### Net spin moments per atom for a set of crystals that contain selenium

We calculated the net spin moments per atom of 11 crystals that contain selenium. The method was HSE06, and the program was VASP. The crystal structures were relaxed beforehand with PBEsol. The mean atomic mass is not a calculated result. It follows from the formula.

```
crystal	mean atomic mass (u)	net moment per atom (μB)
Gd2SeO2 (P-3m1)	85.1	2.80
Cr4AlCuSe8 (F-43m)	66.4	0.86
MnCd2Te2Se (Imm2)	102.3	0.83
FeAuSe2 (Amm2)	102.7	0.83
CrCuTeSe (P3m1)	80.5	0.75
MnIn2AgSe3S (Cm)	82.7	0.57
KVSeO (Pmm2)	46.3	0.50
NbCr2AlSe6 (R3)	69.8	0.40
KTiSe2 (R3m)	61.2	0.25
MnCr3Se4 (P2/m)	65.9	0.12
MgMn3Se4 (P-4m2)	63.1	0.00
```

Gd2SeO2 has the largest net spin moment per atom in the table, 2.80 μB. MgMn3Se4 has the smallest, 0.00 μB. The table shows a trend. When the mean atomic mass is higher, the net spin moment per atom is mostly larger too. Compare MnIn2AgSe3S and Cr4AlCuSe8: mean atomic mass 82.7 u and 66.4 u, net spin moment per atom 0.57 μB and 0.86 μB. Here the crystal with the higher mean atomic mass has the smaller net spin moment per atom, against the trend. Compare MnCr3Se4 with KVSeO as well. Their mean atomic masses are 65.9 u and 46.3 u, so the mean atomic mass of MnCr3Se4 is higher. Their net spin moments per atom are 0.12 μB and 0.50 μB. The net spin moment per atom of MnCr3Se4 is thus smaller, which again goes against the trend.